Listed here are 11 films that contain ruthenium together with their density of states near the Fermi level and work function. The values come from PBEsol calculations run in VASP. All geometries had been relaxed with PBE prior to the calculations reported here.

| crystal | crystal structure | film | DOS within 0.2 eV of the Fermi level (states/eV per atom) | work function (eV) |
|---|---|---|---|---|
| RhRu(001) | C2/m | 18.5 Å | 1.3 | 4.713 |
| LiGa2Ru(110) | Heusler | 6.4 Å | 0.5 | 4.405 |
| Zr2Ir3Ru3(111) | – | 9 Å, Ru at the surface | 1.2 | 4.544 |
| Al4CoRu(11-20) | R-3m | 6.1 Å | 0.5 | 4.467 |
| RbRuMoAs2(100) | I-4m2 | 5.8 Å | 1.1 | 3.698 |
| TiAlRu2(110) | – | 9 Å, Al at the surface | 0.6 | 4.684 |
| TiRuO4(100) | Cmmm | 6.5 Å | 0.5 | 5.850 |
| NiRu2Si6(100) | Immm | 5.8 Å | 0.5 | 4.841 |
| NiRu(101) | P4/mmm | 8.5 Å | 1.5 | 5.254 |
| Al4CuRu(11-20) | R-3m | 4.1 Å | 0.8 | 4.401 |
| NiIrRu2Ge2(001) | P-4m2 | 18.7 Å | 1.4 | 4.672 |

Compare Zr2Ir3Ru3(111) (work function 4.544 eV, density of states near the Fermi level 1.2 states/eV per atom) with Al4CoRu(11-20) (work function 4.467 eV, density of states near the Fermi level 0.5 states/eV per atom): the first property is nearly equal, the second is not. In this table, the work function and the density of states near the Fermi level show no clear relation to each other. Of the crystals listed, 3 contain aluminium. Their mean density of states near the Fermi level is 0.6 states/eV per atom, compared with 1.0 states/eV per atom for the others.